Calculated Debye temperature, longitudinal speed of sound, mean nearest-neighbour distance and Young's modulus of crystals that contain tungsten

Here we turn to 9 crystals that contain tungsten, whose Debye temperature, longitudinal speed of sound, mean nearest-neighbour distance and Young's modulus were calculated with r2SCAN. All calculations were made in the unnamed plane-wave code, and the table below sets out the results.

```
crystal,elastic Debye temperature (K),longitudinal speed of sound (km/s),mean nearest-neighbour distance (Å),Young's modulus (GPa)
WMo3O12 (Im-3m),695,8.96,1.8947,322.66
WB (I4_1/amd),571,6.48,2.1021,552.14
ZrAl6W (P4/mmm),550,6.85,2.7303,240.91
WN (WC type),516,6.32,2.1909,472.44
ZrWN (P3m1),449,5.96,2.1710,313.35
Ru2W (P-3m1),357,5.49,2.5987,269.28
Nb4W5 (P-3m1),333,5.11,2.7452,246.74
NiPtW2 (Pmmm),319,4.85,2.6080,260.53
ZrW (Cmmm),249,4.38,2.8792,130.82
```

Crystals with a higher Young's modulus tend to have a smaller mean nearest-neighbour distance, though the rule is not without exceptions. One departure from the rule is found in WB, whose Young's modulus of 552.14 GPa is higher than the 322.66 GPa of WMo3O12, while its mean nearest-neighbour distance of 2.1021 Å is larger than the 1.8947 Å of WMo3O12. The largest mean nearest-neighbour distance in the table belongs to ZrW (2.8792 Å), the smallest to WMo3O12 (1.8947 Å).